The substitution energy and density of states near the Fermi level of 13 molybdenum-doped crystals fill the table below. None of these numbers is measured. VASP computes them all with PBE.

```
crystal,crystal structure,defect,substitution energy (eV),DOS within 0.4 eV of the Fermi level (states/eV per atom)
HfW2,cubic Laves,"Mo-doped, cell of 24 atoms",1.60,0.484
TaRe,Cmmm,"Mo-doped, cell of 32 atoms",-0.07,0.550
Ti2GeC,P6_3/mmc,"Mo-doped, cell of 32 atoms",1.15,0.445
TiNbSi2,Immm,"Mo-doped, cell of 32 atoms",0.42,0.525
HfTaNbC3,I4mm,"Mo-doped, cell of 30 atoms",1.43,0.319
ZrSi2,Cmcm,"Mo-doped, cell of 30 atoms",2.03,0.332
Ta,bcc,"Mo-doped, cell of 32 atoms",-0.36,1.248
HfTi3,P4/mmm,"Mo-doped, cell of 32 atoms",0.17,1.676
IrWO5,Amm2,"Mo-doped, cell of 28 atoms",0.52,0.312
ZrHfN2,P4/mmm,"Mo-doped, cell of 32 atoms",2.93,0.322
W2B,I4/mcm,"Mo-doped, −2% biaxial strain in the (001) plane, cell of 24 atoms",-0.14,0.551
TaNbC2,P-3m1,"Mo-doped, cell of 32 atoms",1.09,0.421
ZrWC,P3m1,"Mo-doped, cell of 27 atoms",0.80,0.511
```

The density of states near the Fermi level ranges from 0.312 states/eV per atom for Mo-doped IrWO5 up to 1.676 states/eV per atom for Mo-doped HfTi3. Where the density of states near the Fermi level is higher, the substitution energy tends to be lower. Compare Mo-doped HfW2 with Mo-doped IrWO5. The density of states near the Fermi level is higher for Mo-doped HfW2, 0.484 states/eV per atom against 0.312 states/eV per atom, and still the substitution energy of Mo-doped HfW2 is higher: 1.60 eV against 0.52 eV. The 3 crystals that contain titanium have a mean density of states near the Fermi level of 0.882 states/eV per atom, while the others average 0.505 states/eV per atom. Similar densities of states near the Fermi level do not guarantee similar substitution energies. Mo-doped HfTaNbC3 has 0.319 states/eV per atom and 1.43 eV, while Mo-doped ZrHfN2 has 0.322 states/eV per atom and 2.93 eV.

The defects are neutral, and their energies refer to atoms exchanged with the pure elements.